### Crystals of space group Cmc2_1, with calculated minimum direct gaps

For 7 crystals of space group Cmc2_1 we calculated the minimum direct gaps with PBEsol, using GPAW, and collected the results in the table below. All crystal structures were first relaxed with r2SCAN, and the calculations were then done on those structures. No calculation went into the mean atomic mass. It is derived from the formula of each crystal.

| crystal | minimum direct gap (eV) | mean atomic mass (u) |
|---|---|---|
| LiSi2N3 | 5.567 | 18 |
| Si2N2O | 5.219 | 20 |
| Li2GeO3 | 3.918 | 22 |
| ScTaO4 | 3.388 | 48 |
| Zn2CdS3 | 1.623 | 57 |
| RbKS3 | 1.386 | 44 |
| Cu2SiS3 | 1.383 | 42 |

The minimum direct gap ranges from 1.383 eV for Cu2SiS3 to 5.567 eV for LiSi2N3. The mean atomic mass and the minimum direct gap mostly move in opposite directions: a higher mean atomic mass usually comes with a smaller minimum direct gap. ScTaO4 and Cu2SiS3 go against this tendency. ScTaO4 has the higher mean atomic mass of the two (48 u against 42 u), yet its minimum direct gap (3.388 eV) is larger than that of Cu2SiS3 (1.383 eV). Of the crystals in the table, 3 contain sulfur. Their minimum direct gap averages 1.464 eV, while the other crystals average 4.523 eV.